This entry covers 13 crystals of three elements. Their effective hole mass and minimum direct gap come from RPBE calculations run in VASP. The crystal structures were relaxed with PBE before these calculations. The mean atomic mass needs no calculation, since the formula alone fixes it.

<table>
<tr><th>crystal</th><th>structure</th><th>mean atomic mass (u)</th><th>hole mass (mₑ)</th><th>minimum direct gap (eV)</th></tr>
<tr><td>ScAlO3</td><td>R3c</td><td>23.99</td><td>1.1</td><td>4.8</td></tr>
<tr><td>Y2InN3</td><td>I4/mmm</td><td>55.78</td><td>0.4</td><td>0.9</td></tr>
<tr><td>SiGe5N8</td><td>R-3m</td><td>35.95</td><td>0.8</td><td>2.1</td></tr>
<tr><td>AlGaS3</td><td>R3c</td><td>38.58</td><td>0.7</td><td>1.6</td></tr>
<tr><td>Cd2SeS</td><td>Cm</td><td>83.96</td><td>0.3</td><td>0.9</td></tr>
<tr><td>AuReO4</td><td>I4_1/a</td><td>74.53</td><td>2.2</td><td>1.6</td></tr>
<tr><td>SiPb2O4</td><td>I4/mmm</td><td>72.35</td><td>0.9</td><td>2.2</td></tr>
<tr><td>ZnSiS3</td><td>R3c</td><td>37.93</td><td>0.7</td><td>0.5</td></tr>
<tr><td>GaAlSb2</td><td>Cm</td><td>85.06</td><td>0.1</td><td>0.6</td></tr>
<tr><td>LiReO4</td><td>Fd-3m</td><td>42.86</td><td>2.9</td><td>4.1</td></tr>
<tr><td>Si4PbC5</td><td>R3m</td><td>37.96</td><td>0.6</td><td>1.0</td></tr>
<tr><td>NbBiO4</td><td>I-4m2</td><td>60.98</td><td>0.8</td><td>1.9</td></tr>
<tr><td>HfCdO3</td><td>Cm</td><td>67.78</td><td>1.5</td><td>2.3</td></tr>
</table>

Of all the crystals listed, ScAlO3 comes out with the largest minimum direct gap (4.8 eV), while ZnSiS3 has the smallest (0.5 eV). The effective hole mass mostly rises along with the minimum direct gap.

SiPb2O4 does not fit this tendency. Its minimum direct gap is larger than that of AuReO4 (2.2 eV against 1.6 eV), yet its effective hole mass is smaller (0.9 mₑ against 2.2 mₑ). Y2InN3 and ZnSiS3 are a further exception. Y2InN3 has the larger minimum direct gap (0.9 eV against 0.5 eV), yet its effective hole mass is smaller (0.4 mₑ against 0.7 mₑ). Averaged over the 6 crystals that contain oxygen, the minimum direct gap is 2.8 eV. For the rest it is 1.1 eV.